# Results for sheets that contain tellurium: ionisation energy and band gap

For 7 sheets that contain tellurium, the ionisation energy and band gap were calculated with HSE06@PBE, using GPAW 26.7.0. The results are collected in the following table. The calculations started from structures that had already been relaxed with rev-vdW-DF2.

```
crystal,form,ionisation energy (eV),band gap (eV)
GaTe,single layer,5.6,2.073
CdPTe3,2 layers,5.4,1.236
Sb4Te3Se3,single layer,5.3,1.006
GeBi2Te4,"parallel, Te over Bi",5.1,1.082
SnBiSbTe4,"turned 180°, Te over Sb",4.9,0.725
SnSb2Te4,"turned 180°, Te over Te",4.9,0.784
GeBiSbTe4,2 layers,4.8,0.778
```

The ionisation energy ranged from 4.8 eV for GeBiSbTe4 to 5.6 eV for GaTe. As a tendency, the ionisation energy increased along with the band gap across the table. An exception was found in GeBi2Te4 and Sb4Te3Se3. Although the band gap was larger for GeBi2Te4 (1.082 eV) than for Sb4Te3Se3 (1.006 eV), the ionisation energy of GeBi2Te4 was lower: 5.1 eV against 5.3 eV. Splitting the table into the 4 crystals that contain antimony and the rest gave mean values of the ionisation energy of 5.0 eV and 5.4 eV, respectively.